**Data set: band gap, density and volume per atom of crystals that contain silicon**

The table below gives calculated band gap, density and volume per atom for 8 crystals that contain silicon, obtained with r2SCAN0 as implemented in VASP 6.6.1. Mean atomic masses are included for reference and are derived from the formulae, not from the calculations.

```json
[
  {"crystal": "Au2HgSiSe4 (I-42m)", "band gap (eV)": 0.884, "density (g/cm³)": 7.8, "volume per atom (Å³)": 24.96, "mean atomic mass (u)": 117.3},
  {"crystal": "Mg4SiGe (P4/mmm)", "band gap (eV)": 1.155, "density (g/cm³)": 2.6, "volume per atom (Å³)": 21.12, "mean atomic mass (u)": 33.0},
  {"crystal": "Mg2Si (antifluorite)", "band gap (eV)": 1.278, "density (g/cm³)": 2.0, "volume per atom (Å³)": 20.94, "mean atomic mass (u)": 25.6},
  {"crystal": "ZnSiSbAs (I2_12_12_1)", "band gap (eV)": 1.858, "density (g/cm³)": 5.0, "volume per atom (Å³)": 24.07, "mean atomic mass (u)": 72.5},
  {"crystal": "ZnSiSbP (I2_12_12_1)", "band gap (eV)": 1.872, "density (g/cm³)": 4.5, "volume per atom (Å³)": 22.68, "mean atomic mass (u)": 61.5},
  {"crystal": "Cu2HgSiSe4 (I-42m)", "band gap (eV)": 1.897, "density (g/cm³)": 6.2, "volume per atom (Å³)": 22.33, "mean atomic mass (u)": 84.0},
  {"crystal": "Li2HgSiSe4 (I-42m)", "band gap (eV)": 3.114, "density (g/cm³)": 4.9, "volume per atom (Å³)": 23.58, "mean atomic mass (u)": 69.8},
  {"crystal": "SrSiO3 (cubic perovskite)", "band gap (eV)": 6.317, "density (g/cm³)": 5.6, "volume per atom (Å³)": 9.63, "mean atomic mass (u)": 32.7}
]
```

The largest volume per atom in the table belongs to Au2HgSiSe4 (24.96 Å³), and the smallest to SrSiO3 (9.63 Å³). Crystals with a larger volume per atom generally also have a higher mean atomic mass, although the pattern is not without exceptions. One counter-example is Li2HgSiSe4, whose volume per atom of 23.58 Å³ is larger than the 22.33 Å³ of Cu2HgSiSe4. Even so, its mean atomic mass is lower, at 69.8 u compared with 84.0 u.